Each row is one of 13 single layers that contain sulfur. The columns hold work function and mean nearest-neighbour distance. The values come from PBEsol calculations run in GPAW 26.7.0.

```
crystal     work function (eV)  mean nearest-neighbour distance (Å)
Hf3Te3SeS2                4.88                                2.647
NbTeS                     5.10                                2.561
Ti2Sn2Se7S                5.77                                2.532
TiTeS                     5.09                                2.517
NbWTe2S2                  4.96                                2.514
Ta3MoSe5S3                5.60                                2.480
Nb3Se2S4                  5.89                                2.477
TiWSe2S2                  5.70                                2.441
HfMoS4                    6.19                                2.437
TaWMoS6                   5.78                                2.403
CrSbS4                    6.06                                2.395
TiReS4                    5.84                                2.373
CrS2                      5.74                                2.321
```

The mean nearest-neighbour distance ranges from 2.321 Å for CrS2 to 2.647 Å for Hf3Te3SeS2. The mean nearest-neighbour distances mostly run against the work functions. A crystal with a larger work function usually has a smaller mean nearest-neighbour distance. Compare Nb3Se2S4 with CrS2. The work function of Nb3Se2S4, 5.89 eV, is larger than the 5.74 eV of CrS2. The mean nearest-neighbour distance of Nb3Se2S4, 2.477 Å, is larger than the 2.321 Å of CrS2. This goes against the tendency. The tendency also fails for Ti2Sn2Se7S and Ta3MoSe5S3. Ti2Sn2Se7S has the larger work function of the two, with 5.77 eV compared to 5.60 eV. Its mean nearest-neighbour distance of 2.532 Å is nevertheless larger than the 2.480 Å of Ta3MoSe5S3.